**Crystals of space group P-4m2, calculated net spin moment per atom, formation energy and density of states near the Fermi level**

Listed below are 12 crystals of space group P-4m2 together with their net spin moment per atom, formation energy and density of states near the Fermi level. All values were calculated with PBE using SIESTA.

\begin{tabular}{lrrr}
\hline
crystal & net moment per atom (μB) & formation energy (eV/atom) & DOS within 0.2 eV of the Fermi level (states/eV per atom) \\
\hline
ZnCuO2 & 0.210 & -0.910 & 0.634 \\
TiNbO4 & 0.154 & -2.727 & 0.651 \\
Fe2Co3Cu3 & 1.318 & 0.099 & 0.683 \\
La2CoCuSb4 & 0.171 & -0.588 & 0.685 \\
La2CuRuSb4 & 0.039 & -0.589 & 0.728 \\
Fe2Co3Pt3 & 1.538 & -0.149 & 0.800 \\
Fe2Co3Au3 & 1.382 & 0.170 & 0.804 \\
La2FeMoGe2 & 0.321 & -0.358 & 1.012 \\
MnCoNi3Pd3 & 1.112 & -0.063 & 1.077 \\
La2FeMoSi2 & 0.383 & -0.409 & 1.096 \\
La2FeMoSn2 & 0.360 & -0.137 & 1.312 \\
La2FeMoPb2 & 0.329 & 0.110 & 1.320 \\
\hline
\end{tabular}

When the crystals are compared by net spin moment per atom, those with the larger values are mostly found to have a higher formation energy too. An exception is found for Fe2Co3Pt3 and La2FeMoPb2: the net spin moment per atom of Fe2Co3Pt3 is larger (1.538 μB against 0.329 μB), yet its formation energy is lower (-0.149 eV/atom against 0.110 eV/atom).

Among the listed crystals, the net spin moment per atom is largest for Fe2Co3Pt3, at 1.538 μB, and smallest for La2CuRuSb4, at 0.039 μB. A mean net spin moment per atom of 1.104 μB is found for the 5 crystals that contain cobalt, compared with 0.257 μB for the rest.